### Computed elastic constant C12, lattice parameter a and Fermi velocity for a set of crystals of the CsCl type

Calculated values of the elastic constant C12, lattice parameter a and Fermi velocity are presented for 10 crystals of the CsCl type. The calculations were carried out with VASP at the r2SCAN+rVV10 level.

```
crystal  C12 (GPa)  a (Å)  mean Fermi velocity (×10⁵ m/s)
HfRu        113.55   3.22                            8.02
ZrCu        120.31   3.24                            2.93
LaCd         41.02   3.91                            3.03
MgAu         86.27   3.26                           13.66
LaIn         47.40   3.94                            4.16
CuPd        168.10   2.97                            4.11
AlIr        206.77   2.99                            5.08
AlRu        164.40   2.98                            5.84
AlRh        161.31   2.98                            6.14
CdAg         93.75   3.33                           15.16
```

The highest elastic constant C12 in the table belongs to AlIr (206.77 GPa), and the lowest to LaCd (41.02 GPa). In broad terms, the lattice parameter a tends to be smaller where the elastic constant C12 is higher. Comparing AlIr with AlRu illustrates a departure from the trend. With an elastic constant C12 of 206.77 GPa against 164.40 GPa, AlIr might be expected to follow the pattern, yet its lattice parameter a of 2.99 Å is larger than the 2.98 Å found for AlRu.